**Minimum optical phonon frequency, volume per atom, density and maximum zone-centre phonon frequency without LO shift computed for crystals that contain calcium**

For 13 crystals that contain calcium, the minimum optical phonon frequency, volume per atom, density and maximum zone-centre phonon frequency without LO shift were calculated at the SevenNet-0 level using SevenNet 0.13.0. The results are collected in the following table.

| crystal | min. optical phonon at Γ (cm⁻¹) | volume per atom (Å³) | density (g/cm³) | max. phonon at Γ, no LO shift (cm⁻¹) |
|---|---|---|---|---|
| Ca3BiPO8 (R3m) | -206.5 | 14.3 | 4.4 | 924.31 |
| Ca2TaTlO6 (P4/mmm) | -200.2 | 14.3 | 6.5 | 802.76 |
| Ca2ZrSnO6 (P4/mmm) | -153.0 | 14.0 | 4.6 | 795.65 |
| Ca2TiPbO6 (P4/mmm) | -227.4 | 13.5 | 5.3 | 795.46 |
| CaMoPb2O6 (Fm-3m) | -194.8 | 14.8 | 7.2 | 792.21 |
| BaCaTi2O6 (Imm2) | -100.1 | 12.9 | 4.8 | 780.82 |
| BaCaSnO4 (Cmc2_1) | -141.8 | 15.7 | 5.4 | 673.47 |
| Ca2NbO4 (I4/mmm) | -88.3 | 14.0 | 4.0 | 627.35 |
| BaCaRu2O6 (Amm2) | -66.8 | 12.9 | 6.1 | 594.24 |
| CaTiBePb2 (P4/nmm) | 31.4 | 23.3 | 7.3 | 432.79 |
| Ca2SO (P4/mmm) | -115.2 | 19.2 | 2.8 | 325.15 |
| CaCd2As2 (P-3m1) | 56.8 | 25.0 | 5.5 | 160.20 |
| SrCa6Pb (P4/mmm) | 22.7 | 39.1 | 2.8 | 154.76 |

The minimum optical phonon frequency ranges from -227.4 cm⁻¹ for Ca2TiPbO6 to 56.8 cm⁻¹ for CaCd2As2. In general, the higher the maximum zone-centre phonon frequency without LO shift, the lower the minimum optical phonon frequency, although the trend is not strict.

An exception: Ca2TaTlO6 has a higher maximum zone-centre phonon frequency without LO shift than Ca2TiPbO6 (802.76 cm⁻¹ and 795.46 cm⁻¹), but the minimum optical phonon frequency of Ca2TaTlO6, -200.2 cm⁻¹, is higher than that of Ca2TiPbO6, -227.4 cm⁻¹. Averaged over the 10 crystals that contain oxygen, the minimum optical phonon frequency is -149.4 cm⁻¹, compared with 37.0 cm⁻¹ for the remaining crystals. Although the maximum zone-centre phonon frequency without LO shift of Ca2TiPbO6 (795.46 cm⁻¹) nearly equals that of BaCaTi2O6 (780.82 cm⁻¹), the minimum optical phonon frequency differs clearly, -227.4 cm⁻¹ for Ca2TiPbO6 and -100.1 cm⁻¹ for BaCaTi2O6. Negative entries in the phonon table are to be read as imaginary frequencies. An imaginary frequency indicates that the structure, as given, is not stable.